The table below lists the elastic constant C33, density, mean nearest-neighbour distance and Young's modulus of 11 crystals that contain aluminium, all calculated with SevenNet-l3i5 in SevenNet.

```
crystal,structure,C33 (GPa),density (g/cm³),mean nearest-neighbour distance (Å),Young's modulus (GPa)
AlGaInN3,I4mm,239.7,6.188,2.03,191.79
Al7Co4Rh3,P3m1,257.9,6.262,2.47,124.23
Al3NiRu,I4mm,193.3,5.977,2.51,113.10
Al3AsP2,P3m1,146.9,2.792,2.39,98.28
AlNO4,P3_221,161.4,2.714,1.45,94.87
Al8CoNi3,P4/mmm,140.9,4.143,2.44,75.53
ScAlSe3,P6_3/mmc,82.8,4.220,2.57,54.48
Ti4AlW2Sn,R-3m,180.2,8.779,2.71,34.54
Al2GaInSe6,R3,85.0,5.163,2.55,30.18
Mg2Al5,I4/mmm,78.5,2.413,2.88,29.27
AlTlSb2,P-4m2,46.5,5.754,2.77,28.97
```

The elastic constant C33 ranges from 46.5 GPa for AlTlSb2 up to 257.9 GPa for Al7Co4Rh3. As a rule, the Young's modulus and the elastic constant C33 rise together here, although the rule need not hold for every pair. Not every pair follows this. Although Al3AsP2 has a higher Young's modulus than Ti4AlW2Sn (98.28 GPa against 34.54 GPa), its elastic constant C33 is lower (146.9 GPa against 180.2 GPa).